The table lists the density and mean nearest-neighbour distance of 11 crystals that contain silicon, calculated with r2SCAN in VASP.

| crystal | structure | density (g/cm³) | mean nearest-neighbour distance (Å) |
|---|---|---|---|
| Si5C | P2/m | 2.555 | 2.087 |
| SiP2C | P2_1 | 2.939 | 1.871 |
| Si3Sn | Cmcm | 3.600 | 2.402 |
| CdCu2SiSe4 | I-42m | 5.402 | 2.378 |
| CuAgHgSiSe4 | I-4 | 6.165 | 2.407 |
| Ta2Si3C5 | R3m | 6.838 | 1.811 |
| ZrHf3Si8 | Amm2 | 7.221 | 2.556 |
| Rh3Si2Se2 | R-3m | 7.676 | 2.443 |
| HfTaPd2Si4 | Pm | 8.957 | 2.514 |
| Hf3Co2Si3 | Cmcm | 10.275 | 2.431 |
| Ta4V6SiPb | P-3m1 | 11.266 | 2.606 |

For most crystals, the higher the density, the larger the mean nearest-neighbour distance. Compare Ta2Si3C5 and Si3Sn. With 6.838 g/cm³, the density of Ta2Si3C5 is higher than the 3.600 g/cm³ of Si3Sn, yet its mean nearest-neighbour distance, 1.811 Å, is smaller than 2.402 Å. The tendency likewise fails for Hf3Co2Si3 and ZrHf3Si8. With 10.275 g/cm³ against 7.221 g/cm³, Hf3Co2Si3 has the higher density, while its mean nearest-neighbour distance (2.431 Å) is smaller than that of ZrHf3Si8 (2.556 Å). A mean density of 4.111 g/cm³ holds for the 3 crystals that contain carbon. The rest average 7.570 g/cm³.